**Table of band gaps for crystals with the cubic perovskite structure**

The calculations used PW91 as implemented in GPAW 26.7.0. They were carried out for 9 crystals with the cubic perovskite structure. The table gives the resulting band gaps. The geometries come from a prior relaxation with PBEsol. Mean atomic masses come from the formulas alone. No calculation was needed for them.

| crystal | mean atomic mass (u) | band gap (eV) |
|---|---|---|
| NaMgF3 | 21 | 6.1 |
| KMgF3 | 24 | 7.2 |
| RbMgF3 | 33 | 7.2 |
| SrTiO3 | 37 | 1.9 |
| SrZrO3 | 45 | 3.4 |
| PbTiO3 | 61 | 1.6 |
| SrHfO3 | 63 | 3.8 |
| InWO3 | 69 | 0.0 |
| BaPbO3 | 79 | 0.0 |

Split the table into the 6 crystals that contain oxygen and the others. The mean band gap is 1.8 eV in the first group. It is 6.8 eV in the second. Crystals with a higher mean atomic mass mostly have a smaller band gap. SrHfO3 and SrTiO3 go against this tendency. SrHfO3 has the higher mean atomic mass, 63 u against 37 u. Yet its band gap is larger, 3.8 eV against 1.9 eV.